# Crystals of space group P-6m2 that contain nitrogen: calculated lattice parameter a and density of states near the Fermi level

For 7 crystals of space group P-6m2 that contain nitrogen, the lattice parameter a and density of states near the Fermi level given below were calculated with TM using VASP 6.6.1.

```
crystal  a (Å)  DOS within 0.2 eV of the Fermi level (states/eV per atom)
Cr3W2N5  2.783                                                      0.827
W2Mo3N5  2.853                                                      0.595
WMoN2    2.858                                                      0.536
VMoN2    2.809                                                      0.479
TaMoN2   2.904                                                      0.466
NbMoN2   2.906                                                      0.461
Zr3W2N5  2.976                                                      0.256
```

A larger lattice parameter a tends to go with a lower density of states near the Fermi level in this table. For W2Mo3N5 and VMoN2, the lattice parameter a is 2.853 Å and 2.809 Å, and the density of states near the Fermi level is 0.595 states/eV per atom and 0.479 states/eV per atom. Here the crystal with the larger lattice parameter a has the higher density of states near the Fermi level, against the tendency.